The following table gives minimum optical phonon frequency and minimum direct gap for 10 crystals that contain cadmium. The values were obtained with r2SCAN, as implemented in the unnamed plane-wave code. Mean atomic masses are obtained from the chemical formula, not from the calculations.

```
crystal	min. optical phonon at Γ (cm⁻¹)	minimum direct gap (eV)	mean atomic mass (u)
ZnCd2Te3 (Imm2)	37.37	1.28	112
ZnCdPbO4 (Pmma)	49.59	0.35	64
Cd8Se3S5 (P3m1)	18.05	1.12	81
Zn2CdO3 (Imm2)	77.56	0.56	49
Cd5Te2SeS2 (R3m)	21.00	0.45	96
CdPb3Te2Se2 (R3m)	32.98	1.00	143
HfCd2O4 (Pbam)	63.06	2.02	67
Cd2SeS (Pmn2_1)	35.41	1.24	84
ZnCdTe2 (Pmn2_1)	29.32	1.37	108
Mg2ZnCdO4 (P4mm)	96.40	2.82	36
```

Crystals with a higher minimum optical phonon frequency mostly have a lower mean atomic mass. The tendency fails for ZnCd2Te3 and Cd8Se3S5. Although ZnCd2Te3 has the higher minimum optical phonon frequency, 37.37 cm⁻¹ against 18.05 cm⁻¹, its mean atomic mass of 112 u is higher than the 81 u of Cd8Se3S5.